Listed below are the substitution energy, distance to the site's neighbours and change in volume per atom of 9 point defects in crystals that contain hafnium, as obtained from calculations at the SevenNet-l3i5 level with SevenNet 0.13.0.

| crystal | crystal structure | defect | substitution energy (eV) | mean distance to neighbours (Å) | change in volume (%) |
|---|---|---|---|---|---|
| Hf3Nb2C5 | R-3m | B-doped, cell of 30 atoms | 0.525 | 2.3236 | 0.447 |
| Zr2Hf3N5 | R-3m | C-doped, cell of 30 atoms | 1.263 | 2.2611 | 0.561 |
| Hf2TiCN2 | P-3m1 | Mn-doped, cell of 24 atoms | 3.286 | 2.2083 | -0.004 |
| HfNi2 | cubic Laves | Co-doped, cell of 24 atoms | 0.067 | 2.4348 | -0.063 |
| BaHfN2 | P4/nmm | Ti-doped, cell of 32 atoms | 0.409 | 2.0755 | -1.248 |
| ZrHfSi2O8 | I-4m2 | Bi-doped, cell of 36 atoms | 8.591 | 2.0367 | 4.140 |
| HfPtSi | Pnma | Ag-doped, cell of 24 atoms | 2.285 | 2.5740 | 0.667 |
| Zr3HfC4 | Pm-3m | V-doped, cell of 32 atoms | 1.834 | 2.2466 | -1.970 |
| HfO2 | P2_1/c | P-doped, cell of 24 atoms | 7.401 | 2.4556 | 1.926 |

Bi-doped ZrHfSi2O8 shows the largest change in volume per atom in the set, 4.140 %, while the smallest change in volume per atom, -1.970 %, is found for V-doped Zr3HfC4. In the majority of cases, the crystals of higher substitution energy are also those of larger change in volume per atom. An exception is Mn-doped Hf2TiCN2. Its substitution energy (3.286 eV) is higher than that of C-doped Zr2Hf3N5 (1.263 eV), yet its change in volume per atom, -0.004 %, is smaller than the 0.561 % of C-doped Zr2Hf3N5. Only neutral defects are considered, and the energies refer to exchange of atoms with the pure elements.